We start with a table of 13 crystals of space group R-3m. Its columns show the volume per atom and density, each calculated with MACE at the MACE-MPA-0 level.

```
crystal     volume per atom (Å³)  density (g/cm³)
NiAgPt2                   15.000            15.41
ZrTi2WC4                  10.968             7.93
NaTaN2                    12.373             7.78
TiMo                      16.055             7.44
Sn4As3                    25.633             6.47
Y3Ga2N5                   12.814             6.17
Ge2TeSe                   24.720             5.91
ZrTi3N4                   10.226             5.90
Mg3ZnGe2O8                10.611             4.60
Sr3P2O8                   13.262             4.36
Al4Ag                     16.669             4.30
Li2Mn3CoO8                10.175             4.26
Ti5Al2C3                  13.164             4.15
```

The highest density in this table is that of NiAgPt2, 15.41 g/cm³, while the lowest is that of Ti5Al2C3, 4.15 g/cm³. For these crystals, the density and the volume per atom do not appear to be related in any clear way. A useful rule is that density equals the mean atomic mass divided by the volume per atom. For a mass in u and a volume in Å³, multiply by 1.6605 to obtain g/cm³. Two crystals can share nearly the same density and still differ in volume per atom: Ge2TeSe has 5.91 g/cm³ and 24.720 Å³, while ZrTi3N4 has 5.90 g/cm³ and 10.226 Å³.